The table lists the minimum direct gaps of 12 crystals that contain gallium, calculated with GLLB-SC in GPAW 26.7.0. Structure relaxation had been done beforehand with PBEsol. The mean atomic mass needs no calculation, since it follows from each formula.

| crystal | minimum direct gap (eV) | mean atomic mass (u) |
|---|---|---|
| GaInAsP (Pm) | 1.0 | 72.6 |
| GaInN2 (P-4m2) | 1.1 | 53.1 |
| GaIn4P5 (Imm2) | 1.6 | 68.4 |
| Ga2Se3 (Cc) | 2.1 | 75.3 |
| GaCuO2 (R-3m) | 3.0 | 41.3 |
| AlGa2N3 (Immm) | 3.0 | 34.7 |
| GaAlN2 (Pm) | 4.0 | 31.2 |
| GaAlN2 (R3m) | 4.4 | 31.2 |
| GaBN2 (R3m) | 4.9 | 27.1 |
| Y2GaInO6 (P-6m2) | 5.0 | 45.8 |
| ScAl2GaN4 (P-42m) | 5.3 | 28.1 |
| YGaO3 (C2/m) | 5.8 | 41.3 |

Most crystals with a larger minimum direct gap have a lower mean atomic mass, with some exceptions. Y2GaInO6 and AlGa2N3 go against this. Y2GaInO6 has the larger minimum direct gap (5.0 eV against 3.0 eV), yet its mean atomic mass, 45.8 u, is higher than that of AlGa2N3, 34.7 u.